# Densities of states near the Fermi level for crystals that contain titanium, as calculated

For 9 crystals that contain titanium, the table gives the densities of states near the Fermi level. These are calculated values, obtained with N12-SX in VASP 6.6.1. We did not relax the structures with the same method: that step had already been done with r2SCAN. The mean atomic mass column is read off the formula of each crystal and was not calculated.

```
crystal   structure  DOS within 0.2 eV of the Fermi level (states/eV per atom)  mean atomic mass (u)
Zr2TiIn      P4/mmm                                                      0.637                 86.28
Zr2TiZn      P4/mmm                                                      0.773                 73.92
TiWSiC          R3m                                                      0.566                 67.95
Zr2TiAl      P4/mmm                                                      0.774                 64.32
MgZr2Ti      P4/mmm                                                      0.513                 63.66
Ti2WSi6        C222                                                      0.198                 49.79
Ti2TaSi6       C222                                                      0.217                 49.47
TiMoC2         R-3m                                                      0.248                 41.96
TiSi           Cmcm                                                      0.230                 37.98
```

- The density of states near the Fermi level ranges from 0.198 states/eV per atom for Ti2WSi6 up to 0.774 states/eV per atom for Zr2TiAl.
- There is a tendency for the mean atomic mass and the density of states near the Fermi level to rise together: crystals with a higher mean atomic mass usually have a higher density of states near the Fermi level.
- Zr2TiIn and Zr2TiAl go against the tendency. Although the mean atomic mass of Zr2TiIn is higher (86.28 u versus 64.32 u), its density of states near the Fermi level is lower than that of Zr2TiAl (0.637 states/eV per atom versus 0.774 states/eV per atom).
- Averaged over the 4 crystals that contain zirconium, the density of states near the Fermi level is 0.674 states/eV per atom, compared with 0.292 states/eV per atom for the remaining crystals.
- A similar mean atomic mass does not guarantee a similar density of states near the Fermi level. Zr2TiAl has 64.32 u and MgZr2Ti has 63.66 u, but their densities of states near the Fermi level are 0.774 states/eV per atom and 0.513 states/eV per atom.